This table gives the formation energy, band gap and mean nearest-neighbour distance for 6 crystals of space group P2_1/c. The values come from calculations with SCAN, done in VASP 6.6.1.

| crystal | formation energy (eV/atom) | band gap (eV) | mean nearest-neighbour distance (Å) |
|---|---|---|---|
| LuScAl2O6 | -3.439 | 3.67 | 1.840 |
| HfGeO4 | -2.801 | 3.18 | 1.920 |
| TiGeO4 | -2.588 | 1.90 | 1.902 |
| K2SnCl6 | -1.704 | 3.39 | 2.606 |
| LuScAl2S6 | -1.601 | 1.24 | 2.354 |
| LuScAl2Se6 | -1.299 | 0.81 | 2.494 |

The mean nearest-neighbour distance ranges from 1.840 Å for LuScAl2O6 to 2.606 Å for K2SnCl6. Most crystals with a larger mean nearest-neighbour distance also have a higher formation energy. The rule is not strict.

The tendency fails for HfGeO4 and TiGeO4. Of the two, HfGeO4 has the larger mean nearest-neighbour distance, with 1.920 Å against 1.902 Å. But the formation energy of HfGeO4 is lower: -2.801 eV/atom against -2.588 eV/atom. Consider LuScAl2O6 1.840 Å, LuScAl2S6 2.354 Å, LuScAl2Se6 2.494 Å. Only one element changes, going down its group. The mean nearest-neighbour distance grows each time.